Calculated electronic permittivity, lattice parameter c, mean nearest-neighbour distance and maximum zone-centre phonon frequency without LO shift of crystals of space group P2_1/m that contain oxygen

The electronic permittivity, lattice parameter c, mean nearest-neighbour distance and maximum zone-centre phonon frequency without LO shift reported here for 18 crystals of space group P2_1/m that contain oxygen are calculated values. I obtained them with PBEsol, as implemented in VASP, and list them in the table.

```
crystal  electronic relative permittivity   c (Å)  mean nearest-neighbour distance (Å)  max. phonon at Γ, no LO shift (cm⁻¹)
NaHO                                2.437  5.6400                                 1.42                                  3673
K2HBrO                              2.579  8.4543                                 2.04                                  3643
CsPH2O4                             2.457  7.8147                                 1.47                                  2401
LiClO3                              2.479  5.7937                                 1.61                                   971
NaClO3                              2.465  6.4627                                 1.69                                   957
SrSO3                               3.211  6.2650                                 1.75                                   941
KClO3                               2.313  7.0487                                 1.76                                   936
BaSO3                               3.231  6.5743                                 1.78                                   929
CsClO3                              2.318  7.5268                                 1.82                                   928
GeSO3                               3.772  6.6398                                 1.65                                   903
PbSO3                               4.565  6.3161                                 1.75                                   899
KBrO3                               2.605  7.2015                                 1.89                                   795
BaSeO3                              3.525  6.7924                                 1.92                                   781
KIO3                                3.215  7.1862                                 2.02                                   773
TiSnO3                              6.171  6.6913                                 1.90                                   768
BaTeO3                              4.179  7.0289                                 2.05                                   728
LaAlO3                              3.741  6.7429                                 1.91                                   720
LuYO3                               4.439  6.2225                                 2.20                                   602
```

Of the crystals in the table, TiSnO3 has the highest electronic permittivity, 6.171, and KClO3 has the lowest, 2.313. Crystals with a higher maximum zone-centre phonon frequency without LO shift tend to have a lower electronic permittivity, although the trend is not strict. An exception is K2HBrO: its maximum zone-centre phonon frequency without LO shift of 3643 cm⁻¹ is higher than that of KClO3 (936 cm⁻¹), but its electronic permittivity is higher, 2.579 compared with 2.313. The mean electronic permittivity is 2.394 among the 4 crystals that contain chlorine and 3.580 among those that do not. The series BaSO3 3.231, BaSeO3 3.525, BaTeO3 4.179 differs only in one element, taken down a group, and the electronic permittivity rises monotonically along it.